# Computed outward shift of the neighbours and maximum shift of a host atom for oxygen vacancies

The following table gives outward shift of the neighbours and maximum shift of a host atom for 14 oxygen vacancies. The values were obtained from PBEsol calculations performed with GPAW 26.7.0.

| crystal | crystal structure | defect | mean outward shift of neighbours (Å) | max. shift of a host atom (Å) |
|---|---|---|---|---|
| WO2F2 | – | O vacancy, sheet, cell of 19 atoms | 0.15 | 2.3 |
| NbInSi2O8 | I-4m2 | O vacancy (3-fold site), cell of 35 atoms | -0.21 | 0.7 |
| Al4Bi2O9 | Pbam | O vacancy (site 3 of 4), cell of 29 atoms | -0.05 | 0.4 |
| Si3GeO8 | Cmmm | O vacancy (site 1 of 3), cell of 23 atoms | -0.06 | 0.4 |
| MgZnCd2O4 | P3m1 | O vacancy (next to 1 Cd and 3 Mg), cell of 31 atoms | -0.03 | 0.4 |
| Ge3SnO8 | Cmmm | O vacancy (site 2 of 3), cell of 23 atoms | -0.08 | 0.3 |
| Ge2N2O | Cmc2_1 | O vacancy, cell of 29 atoms | -0.27 | 0.3 |
| TaNbO5 | Immm | O vacancy (next to 2 Nb), cell of 27 atoms | 0.29 | 0.3 |
| CuO | P4_2/mmc | O vacancy, cell of 31 atoms | -0.16 | 0.2 |
| ZrHf2GeO8 | I-42m | O vacancy (3-fold site), cell of 23 atoms | -0.04 | 0.1 |
| GeSn3O8 | Pmmm | O vacancy (site 1 of 4), cell of 23 atoms | -0.05 | 0.1 |
| La2O3 | P-3m1 | O vacancy (4-fold site), cell of 29 atoms | 0.07 | 0.1 |
| WO3 | P6/mmm | O vacancy (site 2 of 2), cell of 23 atoms | 0.11 | 0.1 |
| SnO2 | P4_2/mnm | O vacancy, cell of 23 atoms | -0.06 | 0.1 |

The largest outward shift of the neighbours in the table belongs to the O vacancy in TaNbO5 (0.29 Å). The smallest belongs to the O vacancy in Ge2N2O (-0.27 Å). Comparing maximum shift of a host atom with outward shift of the neighbours across the table reveals no clear trend.